The following table collects the calculated minimum optical phonon frequency, lattice parameter a, Young's modulus and bulk modulus of 8 crystals of space group C222 that contain oxygen. The calculations were carried out in SevenNet 0.13.0 at the SevenNet-0 level.

| crystal | min. optical phonon at Γ (cm⁻¹) | a (Å) | Young's modulus (GPa) | bulk modulus (GPa) |
|---|---|---|---|---|
| Zr2HfNbO8 | 56 | 5.692 | 69 | 154.50 |
| Ti3TaO8 | 91 | 5.481 | 110 | 156.99 |
| ZrHfNb2O8 | 51 | 5.707 | 77 | 153.50 |
| Ti3NbO8 | 92 | 5.475 | 103 | 157.49 |
| Zr2GeO6 | 40 | 6.136 | 44 | 76.78 |
| TaNbV2O8 | 66 | 5.557 | 113 | 150.82 |
| Ti3WO8 | 67 | 5.446 | 109 | 162.26 |
| Ti2CO6 | 22 | 5.534 | 61 | 94.18 |

A higher bulk modulus goes, as a rule, with a smaller lattice parameter a. Of Zr2HfNbO8 and Ti2CO6, it is Zr2HfNbO8 that has the higher bulk modulus (154.50 GPa, against 94.18 GPa for Ti2CO6). Its lattice parameter a, however, is larger: 5.692 Å against 5.534 Å.